Minimum direct gaps of crystals of space group P-6m2

Table 1 gives calculated values of minimum direct gaps for 8 crystals of space group P-6m2. The calculations used r2SCAN0 and were run in VASP 6.6.1. The geometries used here come from an earlier relaxation with PBEsol. Mean atomic masses are fixed by the composition. They do not depend on the calculations.

```
crystal	minimum direct gap (eV)	mean atomic mass (u)
YSc2AlO6	6.2	30.2
Sc2GaInO6	5.3	37.0
Sc2AlBiO6	4.1	42.2
K6CuAuO2	2.8	52.7
K2ZnCdP2	2.0	53.0
K2ZnCdAs2	1.3	67.6
Rb6CuAuO2	3.0	80.5
K2ZnCdSb2	1.6	83.3
```

Across the table, the minimum direct gap is largest for YSc2AlO6 and smallest for K2ZnCdAs2. The two values are 6.2 eV and 1.3 eV. Where the mean atomic mass is higher, the minimum direct gap is usually smaller. A counterexample is found in Rb6CuAuO2 and K2ZnCdP2. With 80.5 u against 53.0 u, Rb6CuAuO2 has the higher mean atomic mass. With 3.0 eV against 2.0 eV, its minimum direct gap is still larger than that of K2ZnCdP2. Consider the series K2ZnCdP2 2.0 eV, K2ZnCdAs2 1.3 eV, K2ZnCdSb2 1.6 eV, in which one element descends a group of the periodic table. The minimum direct gap follows no single direction from member to member.